# Calculated volume per atom, maximum zone-centre phonon frequency without LO shift and formation energy of crystals of two elements

The following table contains calculated values of volume per atom, maximum zone-centre phonon frequency without LO shift and formation energy for 15 crystals of two elements. The calculations were carried out in MACE with MACE-MPA-0.

```
crystal,volume per atom (Å³),"max. phonon at Γ, no LO shift (cm⁻¹)",formation energy (eV/atom)
TiO2 (fluorite),9.40,551.0,-2.93
LuBi (rock salt),29.90,112.2,-0.74
CoSi (P2_13),10.74,413.3,-0.61
Nb2S5 (I4/mmm),35.28,441.7,-0.41
ScIn3 (Cu3Au type),23.33,178.0,-0.31
V3Co (Pm-3n),12.37,177.2,-0.18
Cr2C (CdI2 type),9.74,644.5,-0.09
SnP (rock salt),21.39,118.2,-0.01
Si7Ge (P-43m),20.76,410.9,0.01
FeCo3 (C2/c),11.24,231.1,0.03
Co2Sn3 (P-4c2),18.08,228.8,0.03
Co7W (Pmm2),11.39,241.8,0.06
ReW3 (P4_2/mmc),16.02,221.2,0.16
NbMo4 (I4/mmm),16.52,206.9,0.26
FeSi3 (Fm-3m),12.24,298.8,0.27
```

The formation energy does not follow the maximum zone-centre phonon frequency without LO shift in any clear way for the crystals listed here. The highest formation energy in the table is found for FeSi3 (0.27 eV/atom), and the lowest formation energy for TiO2 (-2.93 eV/atom).